### Effective electron mass, effective hole mass and band gap of crystals that contain magnesium

For 9 crystals that contain magnesium, the effective electron mass, effective hole mass and band gap were calculated with TASK in GPAW 26.7.0, and the results are collected below. The calculations use crystal structures that had already been relaxed with another method, HSE06.

```
crystal       structure  electron mass (mₑ)  hole mass (mₑ)  band gap (eV)
MgMnCu4Si2S8         Pm               1.415           1.022            2.2
MgCuAgSiS4          I-4               0.321           0.991            2.9
MgS            wurtzite               0.324           0.875            6.0
MgZnPbSe3          P3m1               0.840           0.782            2.3
KMg4As2P         P4/mmm               0.382           0.701            2.2
MgCu2GeSe2S2         C2               0.284           0.594            1.4
MgZn2CdS4         I-42m               0.270           0.568            3.7
CaMgPb2P4           I-4               0.288           0.486            1.3
MgPbP2            I-42d               0.199           0.314            1.3
```

Among these crystals, MgPbP2 has the smallest effective hole mass, 0.314 mₑ, and MgMnCu4Si2S8 the largest, 1.022 mₑ. On the whole, the effective hole mass is larger where the effective electron mass is larger, although the rule is not strict. Not every pair fits, however. Compared with MgCuAgSiS4, MgZnPbSe3 has the larger effective electron mass, 0.840 mₑ against 0.321 mₑ, and still its effective hole mass of 0.782 mₑ is smaller than the 0.991 mₑ of MgCuAgSiS4. Among the crystals, 3 contain phosphorus. Their effective hole mass averages 0.500 mₑ, while that of the others averages 0.805 mₑ.